The following table gives elastic constant C33, birefringence, transverse speed of sound and formation energy for each of 15 crystals that contain germanium, as calculated at the PBEsol level in VASP 6.6.1. It should be kept in mind that these calculations do not establish whether each crystal can actually be made. Some are known only as computed structures.

| crystal | structure | C33 (GPa) | birefringence, extraordinary less ordinary index | transverse speed of sound (km/s) | formation energy (eV/atom) |
|---|---|---|---|---|---|
| YTaSiGeO8 | I-4m2 | 487 | 0.137 | 3.8 | -2.7695 |
| HfGeO4 | P-42_1m | 477 | 0.119 | 3.8 | -2.6319 |
| HfGeO4 | I4_1/amd | 464 | 0.126 | 3.5 | -2.7186 |
| ZrHfSiGeO8 | I-4m2 | 464 | 0.084 | 4.0 | -2.9584 |
| ScNbGe2O8 | I-4m2 | 447 | 0.129 | 4.1 | -2.4076 |
| ScNbSiGeO8 | I-4m2 | 445 | 0.076 | 4.5 | -2.7018 |
| ZrSiGeSnO8 | I-4m2 | 445 | 0.064 | 4.0 | -2.4359 |
| Ti2SiGeO8 | I-4m2 | 408 | 0.016 | 4.5 | -2.6103 |
| HfGeO4 | I4_1/a | 349 | -0.065 | 3.4 | -2.7490 |
| SiGe5N8 | I-4 | 290 | -0.003 | 4.4 | -0.3269 |
| MgZnGeSnO6 | R3 | 243 | -0.084 | 3.6 | -1.9363 |
| CdGeO3 | R-3 | 227 | 0.015 | 2.9 | -1.5481 |
| Li8GeO6 | R-3 | 191 | 0.019 | 4.7 | -1.9459 |
| GeCO4 | I-4 | 101 | 0.009 | 3.2 | -1.3968 |
| GeCS4 | I-4 | 61 | 0.045 | 2.8 | 0.0678 |

The formation energy and the elastic constant C33 tend to move in opposite directions: a higher formation energy usually comes with a lower elastic constant C33. An exception is found in ScNbGe2O8 and HfGeO4 (I4_1/a). The formation energy is -2.4076 eV/atom for ScNbGe2O8 and -2.7490 eV/atom for HfGeO4 (I4_1/a), so ScNbGe2O8 has the higher formation energy, while its elastic constant C33, 447 GPa, is higher than that of HfGeO4 (I4_1/a), 349 GPa. At the upper end of the elastic constant C33 column stands YTaSiGeO8 with 487 GPa. At the lower end stands GeCS4 with 61 GPa. Averaged over the 6 crystals that contain silicon, the elastic constant C33 is 423 GPa. For the remaining crystals the average is 284 GPa.